Below are the calculated density of states near the Fermi level, change in volume per atom and distance to the site's neighbours of 8 point defects in crystals that contain nickel. All values were obtained with r2SCAN in VASP.

```
crystal    crystal structure                                            defect  DOS within 0.4 eV of the Fermi level (states/eV per atom)  change in volume (%)  mean distance to neighbours (Å)
HfNi2Si2              I4/mmm                        Pt-doped, cell of 25 atoms                                                        0.5                   2.0                           2.3611
NiS                NiAs type                                          16.7% Cu                                                        0.7                   2.1                           2.4773
NiRu                    R-3m  25% Pt, −0.8% biaxial strain in the (0001) plane                                                        1.3                   3.8                           2.5929
La2MgNi2              P4/mbm                                          12.5% Zn                                                        0.8                   2.1                           2.5568
CoNi2Si6              I4/mmm                        Ga-doped, cell of 36 atoms                                                        0.2                   0.5                           2.3721
Hf4Ni7Ge6              Im-3m                                          14.3% Pd                                                        0.7                   2.2                           2.5491
Al3Ni2                  R-3m                                            25% Pd                                                        0.6                   3.9                           2.6968
NiSi                   P2_13                                          12.5% Cu                                                        0.4                   2.0                           2.4649
```

The change in volume per atom ranges from 0.5 % for Ga-doped CoNi2Si6 to 3.9 % for Al3Ni2 with 25% Pd. The distance to the site's neighbours and the change in volume per atom generally rise together across the table. The tendency does not hold for La2MgNi2 with 12.5% Zn and Hf4Ni7Ge6 with 14.3% Pd. The distance to the site's neighbours of La2MgNi2 with 12.5% Zn is larger, 2.5568 Å against 2.5491 Å, but its change in volume per atom, 2.1 %, is smaller than that of Hf4Ni7Ge6 with 14.3% Pd, 2.2 %.